### Calculated mean nearest-neighbour distance and surface energy for films that contain platinum

The table below lists the mean nearest-neighbour distance and surface energy of 7 films that contain platinum, all calculated with PET-OMat-S in UPET.

| crystal | crystal structure | film | mean nearest-neighbour distance (Å) | surface energy (J/m²) |
|---|---|---|---|---|
| CuPt(110) | P4/mmm | 9.8 Å | 2.643 | 1.745 |
| PdPtSiGe(100) | Pmn2_1 | 8.9 Å | 2.436 | 1.144 |
| NiPtGe2(010) | P2_1/c | 8.9 Å | 2.426 | 0.910 |
| Cu5Pt(10-10) | P-3m1 | 6.8 Å | 2.498 | 1.627 |
| Pd5PtSi3(010) | Amm2 | 5.6 Å | 2.402 | 1.395 |
| FeCoPt2(110) | Pmmm | 6.6 Å | 2.596 | 1.748 |
| PtSi(010) | Pnma | 7.3 Å | 2.395 | 1.391 |

Of all the crystals here, NiPtGe2(010) has the lowest surface energy, 0.910 J/m², and FeCoPt2(110) the highest, 1.748 J/m². On the whole, mean nearest-neighbour distance goes up with surface energy: where the surface energy is higher, the mean nearest-neighbour distance tends to be larger too. This does not hold for Pd5PtSi3(010) and PdPtSiGe(100), though: the surface energy of Pd5PtSi3(010) is higher (1.395 J/m² compared with 1.144 J/m²), yet its mean nearest-neighbour distance is smaller than that of PdPtSiGe(100) (2.402 Å compared with 2.436 Å).